Listed here are 8 crystals that contain titanium with their formation energy, mean nearest-neighbour distance and density, as calculated with PBEsol in GPAW.

```
crystal,structure,formation energy (eV/atom),mean nearest-neighbour distance (Å),density (g/cm³)
TiO2,P4_2/nmc,-2.995,1.893,4.6
CaTi4O8,R-3m,-3.037,2.017,3.6
Ba2TiSnO6,Fm-3m,-2.751,2.164,6.7
Zr2HfTiN4,Cmme,-1.902,2.207,8.7
CaTi2S4,C2/m,-1.657,2.479,3.2
TiCu9Pt2,P4/mmm,-0.081,2.592,11.2
TiAlRh2,P4/mmm,-0.924,2.629,8.3
TiMnSi2Pb2,C2/m,0.190,2.673,8.3
```

I see a general tendency for the mean nearest-neighbour distance to be larger in crystals whose formation energy is higher. TiO2 has a higher formation energy than CaTi4O8 (−2.995 eV/atom against −3.037 eV/atom), yet its mean nearest-neighbour distance is smaller: 1.893 Å against 2.017 Å. Among the crystals that contain oxygen, 3 in all, the formation energy averages −2.928 eV/atom. The remaining crystals average −0.875 eV/atom.